# Calculated outward shift of the neighbours, gap between filled and empty levels and maximum shift of a host atom of selenium vacancies

Listed here are 7 selenium vacancies with their outward shift of the neighbours, gap between filled and empty levels and maximum shift of a host atom, all calculated with PBEsol using the unnamed plane-wave code.

<table>
<tr><th>crystal</th><th>crystal structure</th><th>defect</th><th>mean outward shift of neighbours (Å)</th><th>gap between filled and empty levels (eV)</th><th>max. shift of a host atom (Å)</th></tr>
<tr><td>Pb3SeS2</td><td>Immm</td><td>Se vacancy, cell of 29 atoms</td><td>−0.084</td><td>0.19</td><td>0.158</td></tr>
<tr><td>Zn2Cd3Se2S3</td><td>R3m</td><td>Se vacancy (next to 3 Cd and 1 Zn), cell of 29 atoms</td><td>−0.373</td><td>1.08</td><td>0.590</td></tr>
<tr><td>Pb7Se2S5</td><td>C2/m</td><td>Se vacancy, cell of 27 atoms</td><td>−0.109</td><td>0.25</td><td>0.133</td></tr>
<tr><td>CdSe</td><td>Cmc2_1</td><td>Se vacancy, −0.8% biaxial strain in the (11-20) plane, cell of 31 atoms</td><td>−0.338</td><td>1.29</td><td>0.736</td></tr>
<tr><td>LuTlSe2</td><td>R-3m</td><td>Se vacancy, cell of 27 atoms</td><td>0.140</td><td>0.51</td><td>0.399</td></tr>
<tr><td>Pt3Se4S2</td><td>C2/m</td><td>Se vacancy, cell of 26 atoms</td><td>0.017</td><td>0.00</td><td>0.122</td></tr>
<tr><td>Cd8Te3Se5</td><td>Cm</td><td>Se vacancy (site 3 of 5), cell of 31 atoms</td><td>−0.251</td><td>0.45</td><td>0.863</td></tr>
</table>

At 1.29 eV, the gap between filled and empty levels of the Se vacancy in CdSe is the largest in the table. The gap between filled and empty levels of the Se vacancy in Pt3Se4S2, at 0.00 eV, is the smallest. There is a general tendency for a larger maximum shift of a host atom to be accompanied by a larger gap between filled and empty levels. Compare the Se vacancy in Cd8Te3Se5 with the Se vacancy in Zn2Cd3Se2S3: the maximum shift of a host atom is 0.863 Å for the Se vacancy in Cd8Te3Se5 and 0.590 Å for the Se vacancy in Zn2Cd3Se2S3, so larger for the Se vacancy in Cd8Te3Se5, whereas the gap between filled and empty levels of the Se vacancy in Cd8Te3Se5, 0.45 eV, is smaller than that of the Se vacancy in Zn2Cd3Se2S3, 1.08 eV. The 3 crystals that contain cadmium have a mean gap between filled and empty levels of 0.94 eV, against 0.24 eV for the rest.